### Worked example: effective hole mass, mean nearest-neighbour distance and band gap of crystals of space group P4mm

Here the effective hole mass, mean nearest-neighbour distance and band gap of 13 crystals of space group P4mm are shown. Each value was calculated in the unnamed plane-wave code, with rVV10 as the method.

```
crystal,hole mass (mₑ),mean nearest-neighbour distance (Å),band gap (eV)
GeSnS2,0.5,2.6492,0.4
TiSnPb2O6,0.6,2.0696,1.1
SrSnO2,0.7,2.3040,1.3
HfTi2Ge3O9,0.7,1.9748,1.5
GeSnO2,1.1,2.1611,0.9
MgPbO2,1.2,2.1610,1.4
CaSnO2,1.2,2.2380,1.4
Ca2TiSnO6,1.5,2.0282,2.0
GeSn3O4,1.7,2.2152,0.7
MgSnO2,1.7,2.0707,1.5
Ba2GeSnF8,3.2,2.3025,3.5
GeSnPb2F8,3.4,2.2645,3.4
Sr2GeSnF8,5.3,2.2415,3.7
```

For GeSnS2, the mean nearest-neighbour distance is largest in the table, at 2.6492 Å. For HfTi2Ge3O9, it is smallest, at 1.9748 Å. In this table, effective hole mass and mean nearest-neighbour distance are not related in any clear way. A single element is replaced by the next one down its group in the series MgSnO2 2.0707 Å, CaSnO2 2.2380 Å, SrSnO2 2.3040 Å. At each step, the mean nearest-neighbour distance rises.